**Crystals that contain lithium: bulk modulus, volume per atom and Young's modulus from calculation**

Each of the 15 crystals that contain lithium in this table has its bulk modulus, volume per atom and Young's modulus from a MACE-MPA-0 calculation run in MACE 0.3.16.

| crystal | structure | bulk modulus (GPa) | volume per atom (Å³) | Young's modulus (GPa) |
|---|---|---|---|---|
| Li6FeCl8 | Fm-3m | 32 | 18.54 | 44 |
| Li2Mn3CdO8 | R-3m | 93 | 11.84 | 118 |
| Li2Ga2TeS3 | C2 | 36 | 22.80 | 48 |
| Li4TaNb3O12 | R3 | 100 | 11.07 | 143 |
| Li2YScS4 | C2/m | 47 | 19.27 | 73 |
| Li12I2BrCl9 | C2/m | 28 | 19.26 | 38 |
| LiHg | CsCl type | 29 | 18.48 | 45 |
| Li2MgP | Pnma | 40 | 16.51 | 63 |
| LiAu7O4 | C2/m | 70 | 17.34 | 21 |
| LiGa2Ag | Heusler | 53 | 16.85 | 26 |
| Li3SbO4 | Pmn2_1 | 61 | 12.06 | 80 |
| NaLiTi4O8 | F-43m | 130 | 11.33 | 121 |
| Li2TaNbO6 | R-3 | 141 | 11.02 | 234 |
| SrLi2TaNbO7 | P4/nmm | 120 | 12.41 | 176 |
| LiGaO2 | P4_12_12 | 85 | 11.72 | 110 |

Across the table, Young's moduli run from 21 GPa for LiAu7O4 to 234 GPa for Li2TaNbO6. Where the Young's modulus is higher, the bulk modulus is usually higher too. Li2Ga2TeS3 and LiAu7O4 do not fit the pattern. The Young's modulus of Li2Ga2TeS3, 48 GPa, is higher than that of LiAu7O4, 21 GPa, but its bulk modulus is lower: 36 GPa versus 70 GPa. Among the 3 crystals that contain niobium, the mean Young's modulus is 184 GPa, compared with 66 GPa among the others.